**Maximum atomic spin moment, minimum optical phonon frequency, density and volume per atom in a set of crystals of three elements**

The table below lists the maximum atomic spin moment, minimum optical phonon frequency, density and volume per atom of 6 crystals of three elements, calculated with PBE in VASP.

```json
[
  {"crystal": "Fe2PdPt", "structure": "P4/mmm", "max. spin moment of an atom (μB)": 2.95, "min. optical phonon at Γ (cm⁻¹)": 84.21, "density (g/cm³)": 12.3, "volume per atom (Å³)": 13.92},
  {"crystal": "FeNi6Pt", "structure": "Fm-3m", "max. spin moment of an atom (μB)": 3.02, "min. optical phonon at Γ (cm⁻¹)": 104.71, "density (g/cm³)": 10.7, "volume per atom (Å³)": 11.71},
  {"crystal": "Mn2TeSe", "structure": "P3m1", "max. spin moment of an atom (μB)": 4.39, "min. optical phonon at Γ (cm⁻¹)": 44.40, "density (g/cm³)": 4.5, "volume per atom (Å³)": 29.06},
  {"crystal": "FeNi2Pt", "structure": "Pmmm", "max. spin moment of an atom (μB)": 2.91, "min. optical phonon at Γ (cm⁻¹)": 113.79, "density (g/cm³)": 12.2, "volume per atom (Å³)": 12.48},
  {"crystal": "GdLuO3", "structure": "P3m1", "max. spin moment of an atom (μB)": 6.77, "min. optical phonon at Γ (cm⁻¹)": 97.52, "density (g/cm³)": 9.3, "volume per atom (Å³)": 13.59},
  {"crystal": "TiFeP", "structure": "half-Heusler", "max. spin moment of an atom (μB)": 0.63, "min. optical phonon at Γ (cm⁻¹)": 219.12, "density (g/cm³)": 5.4, "volume per atom (Å³)": 13.73}
]
```

In general, the maximum atomic spin moment is smaller where the minimum optical phonon frequency is higher. The trend does not hold for all pairs. The minimum optical phonon frequency of FeNi6Pt is higher than that of Fe2PdPt (104.71 cm⁻¹ against 84.21 cm⁻¹), but its maximum atomic spin moment is larger (3.02 μB against 2.95 μB). Of all crystals listed, TiFeP shows the highest minimum optical phonon frequency (219.12 cm⁻¹). At the other end of the range stands Mn2TeSe, with 44.40 cm⁻¹.